Calculated with LAK in VASP 6.6.1, the maximum atomic spin moments of 9 crystals that contain manganese are collected in the table below. Before these calculations, all structures had been relaxed with LDA. No calculation enters the mean atomic mass, which the formula alone fixes.

| crystal | structure | max. spin moment of an atom (μB) | mean atomic mass (u) |
|---|---|---|---|
| Mn2As | P4/nmm | 3.33 | 61.6 |
| MnCoNi2 | C2/m | 3.28 | 57.8 |
| Mn2FeNi3 | Cmmm | 3.33 | 57.0 |
| Mn6ZnAgN2 | P4/mmm | 3.50 | 53.1 |
| MnCuP | Pnma | 2.98 | 49.8 |
| Mn6ZnGeC2 | P4/mmm | 3.12 | 49.2 |
| MnNiP | Pnma | 2.95 | 48.2 |
| TiMn2SnO6 | R3 | 4.42 | 37.2 |
| ZrTiMn2O6 | R3 | 4.43 | 34.5 |

ZrTiMn2O6 has the largest maximum atomic spin moment, 4.43 μB, while MnNiP has the smallest, 2.95 μB. Sorting by the maximum atomic spin moment leaves the mean atomic mass without a clear pattern.